# Gap between filled and empty levels, maximum shift of a host atom and outward shift of the neighbours of point defects in crystals that contain magnesium

Below you will find 9 point defects in crystals that contain magnesium, each with its gap between filled and empty levels, maximum shift of a host atom and outward shift of the neighbours as calculated in GPAW 26.7.0 with PBE.

```
crystal,crystal structure,defect,gap between filled and empty levels (eV),max. shift of a host atom (Å),mean outward shift of neighbours (Å)
Mg3Cd3Te5Se,P3m1,"Cd vacancy (site 2 of 3), cell of 35 atoms",0.000,0.26,-0.2
Mg4SiGeO8,P3m1,"O vacancy (site 1 of 4), cell of 27 atoms",3.115,0.22,-0.2
MgCdGe2As4,I-4,"Ge-on-Mg antisite, cell of 32 atoms",0.000,0.07,-0.1
MgZn3O4,Pm-3m,"O vacancy (next to 2 Mg and 4 Zn), cell of 31 atoms",1.375,0.13,0.0
MgGeP2,I-42d,"P vacancy, cell of 31 atoms",0.000,0.24,0.0
MgCu2SnTe4,I-4,"Mg-on-Sn antisite, cell of 32 atoms",0.000,0.08,0.0
MgGeO3,Cm,"O vacancy (site 3 of 6), cell of 29 atoms",0.946,0.30,0.0
MgCd3Te4,P3m1,"Cd-on-Mg antisite, cell of 32 atoms",0.888,0.05,0.0
Mg2GeSnO6,R3,"Sn vacancy, cell of 39 atoms",0.000,0.32,0.2
```

The maximum shift of a host atom is largest for the Sn vacancy in Mg2GeSnO6 (0.32 Å) and smallest for the Cd-on-Mg antisite in MgCd3Te4 (0.05 Å). I could not find any clear connection between the outward shift of the neighbours and the maximum shift of a host atom in these crystals.